We computed the elastic constant C12, longitudinal speed of sound, shear modulus and minimum optical phonon frequency of 13 crystals that contain sulfur at the r2SCAN level in GPAW, and the table gathers the values.

```
crystal,structure,C12 (GPa),longitudinal speed of sound (km/s),shear modulus (GPa),min. optical phonon at Γ (cm⁻¹)
NbS,NiAs type,131.1,7.02,106,145.1
Y4As2S3,P-6m2,58.5,5.11,33,-74.8
CdAg2SiS4,I-42m,58.0,4.38,17,35.6
PtS,P4_2/mmc,57.2,4.35,36,107.8
MgHg2S3,P3m1,47.6,3.71,16,22.8
PdS,P4_2/mmc,46.4,4.75,21,108.7
Hg3TeS2,P3m1,39.5,2.96,12,10.7
Cd3TeSeS,P3m1,38.5,3.61,15,25.3
Zn2HgTe2S,P3m1,35.2,3.48,19,22.5
Cd2HgTe2S,P3m1,34.7,3.21,14,20.8
Cd3Se2S,I-4m2,34.5,3.80,16,39.9
Hg3Se2S,I-4m2,33.6,3.03,13,11.7
NaCuS,P4/nmm,21.6,4.88,29,83.0
```

Crystals with a higher longitudinal speed of sound tend to have a higher shear modulus as well, though not necessarily without exceptions. The trend does not hold for Cd3Se2S and Zn2HgTe2S. Although the longitudinal speed of sound of Cd3Se2S is higher (3.80 km/s versus 3.48 km/s), its shear modulus (16 GPa) is lower than that of Zn2HgTe2S (19 GPa). At the top end of the shear modulus values sits NbS with 106 GPa. At the bottom end is Hg3TeS2 with 12 GPa.

We list imaginary phonon frequencies as negative numbers in the table. Any negative entry therefore shows that the structure is unstable in this form.